**How crystals that contain selenium compare in band gaps**

Calculations with r2SCAN+rVV10 in VASP 6.6.1 supply the band gaps of 8 crystals that contain selenium, which the following table sets side by side. The atomic positions and cell shapes are relaxed beforehand with r2SCAN+D3(BJ). Unlike the other columns, the mean atomic mass needs no calculation beyond the formula itself.

```
crystal	mean atomic mass (u)	band gap (eV)
PtTeSe (P-3m1)	134	0.00
W3MoTe5Se3 (Pm)	127	0.00
Pt5Te3Se6S (P3m1)	124	0.00
GaBiTeSe2 (R3m)	113	0.34
TaNbW2Se7S (Pm)	102	0.00
GeSnSe4 (P2/m)	85	0.27
ZrSe2 (P2_1/c)	83	0.61
Mo2SeS3 (P-3m1)	61	0.43
```

The mean band gap reaches 0.09 eV in the 4 crystals that contain tellurium and 0.33 eV in the remaining crystals. Where the mean atomic mass is higher, the band gap tends to be smaller. The trend does not hold for GaBiTeSe2 and TaNbW2Se7S. The mean atomic mass of GaBiTeSe2 (113 u) exceeds that of TaNbW2Se7S (102 u), while the band gap of GaBiTeSe2 (0.34 eV) is larger than the 0.00 eV of TaNbW2Se7S.